We calculate the defect formation energy and maximum shift of a host atom of 14 point defects in crystals that contain tellurium with PBE+D3(BJ), using VASP, and collect the results in the table below.

<table>
<tr><th>crystal</th><th>crystal structure</th><th>defect</th><th>defect formation energy (eV)</th><th>max. shift of a host atom (Å)</th></tr>
<tr><td>Bi6TeSe5</td><td>P3m1</td><td>Se-on-Bi antisite (site 1 of 6), cell of 36 atoms</td><td>-0.4</td><td>0.06</td></tr>
<tr><td>Bi2Sb2Te3Se3</td><td>R3m</td><td>Bi-on-Sb antisite (site 1 of 2), cell of 30 atoms</td><td>-0.3</td><td>0.07</td></tr>
<tr><td>TeSe5</td><td>C2</td><td>Te-on-Se antisite (site 2 of 6), cell of 36 atoms</td><td>0.1</td><td>0.12</td></tr>
<tr><td>BiSbTe3</td><td>R-3m</td><td>Te-on-Sb antisite, cell of 30 atoms</td><td>0.8</td><td>0.11</td></tr>
<tr><td>NbWTe2S2</td><td>P3m1</td><td>W-on-Nb antisite, cell of 24 atoms</td><td>0.9</td><td>0.09</td></tr>
<tr><td>TeSe</td><td>P3_221</td><td>Cu interstitial, cell of 25 atoms</td><td>1.1</td><td>0.32</td></tr>
<tr><td>Sn2TeSeS2</td><td>P3m1</td><td>S-on-Sn antisite (next to 3 Se and 3 Te), −0.75% biaxial strain in the (0001) plane, cell of 24 atoms</td><td>1.2</td><td>0.17</td></tr>
<tr><td>BiSb3Te3S3</td><td>Cm</td><td>Te interstitial, cell of 31 atoms</td><td>1.2</td><td>1.46</td></tr>
<tr><td>ReMo3Te4S4</td><td>Pm</td><td>Te vacancy (site 2 of 4), cell of 23 atoms</td><td>1.9</td><td>0.20</td></tr>
<tr><td>In4Te2SeS</td><td>P3m1</td><td>Te-on-In antisite (site 1 of 4), cell of 32 atoms</td><td>2.1</td><td>0.37</td></tr>
<tr><td>Sb2Te3</td><td>R-3m</td><td>Te interstitial, cell of 36 atoms</td><td>2.6</td><td>1.40</td></tr>
<tr><td>Nb4TeSe7</td><td>P3m1</td><td>Se vacancy (site 5 of 7), cell of 35 atoms</td><td>2.8</td><td>0.66</td></tr>
<tr><td>W4TeSe7</td><td>P3m1</td><td>Se vacancy (site 5 of 7), cell of 35 atoms</td><td>3.1</td><td>0.14</td></tr>
<tr><td>MoTeS</td><td>P-3m1</td><td>Mo vacancy (next to 6 S), cell of 35 atoms</td><td>5.9</td><td>0.42</td></tr>
</table>

Among the crystals, the Te interstitial in BiSb3Te3S3 reaches the largest maximum shift of a host atom with 1.46 Å, while the Se-on-Bi antisite in Bi6TeSe5 shows the smallest maximum shift of a host atom with 0.06 Å. The table shows a tendency for the defect formation energy to increase with the maximum shift of a host atom. A case that does not fit is the comparison of the Te interstitial in BiSb3Te3S3 (maximum shift of a host atom 1.46 Å, defect formation energy 1.2 eV) with the Se vacancy in W4TeSe7 (maximum shift of a host atom 0.14 Å, defect formation energy 3.1 eV), where the larger maximum shift of a host atom is accompanied by a lower defect formation energy. Grouping the 4 crystals that contain antimony gives a mean maximum shift of a host atom of 0.76 Å. Outside this group the mean is 0.26 Å. The defect energies refer to neutral defects, with atoms exchanged with the pure elements.